Listed below are the lattice parameter a, band gap and formation energy of 8 crystals of space group Pc. All values were calculated with LDA using CP2K.

| crystal | a (Å) | band gap (eV) | formation energy (eV/atom) |
|---|---|---|---|
| In4As3P | 7.3434 | 0.00 | -0.2097 |
| Mg2SiGeN4 | 5.0556 | 3.62 | -1.1967 |
| ZrVSe4 | 6.1991 | 0.00 | -0.8772 |
| Zn2SiGeN4 | 5.0668 | 3.07 | -0.8629 |
| Ga4As3P | 6.8151 | 0.71 | -0.3503 |
| GeSeS | 6.0931 | 1.46 | -0.3104 |
| Zn2SiGeP4 | 6.1822 | 0.99 | -0.2726 |
| Al4As3P | 6.8329 | 1.43 | -0.5308 |

A tendency is seen for the band gap to be smaller in crystals whose lattice parameter a is larger. This does not hold for Al4As3P and ZrVSe4. The lattice parameter a of Al4As3P is larger, 6.8329 Å against 6.1991 Å, while its band gap is larger, 1.43 eV against 0.00 eV. Among the crystals listed, the lattice parameter a is largest for In4As3P at 7.3434 Å and smallest for Mg2SiGeN4 at 5.0556 Å. For Al4As3P 6.8329 Å, Ga4As3P 6.8151 Å, In4As3P 7.3434 Å, differing only in one element taken down a group, no consistent direction of the lattice parameter a is found.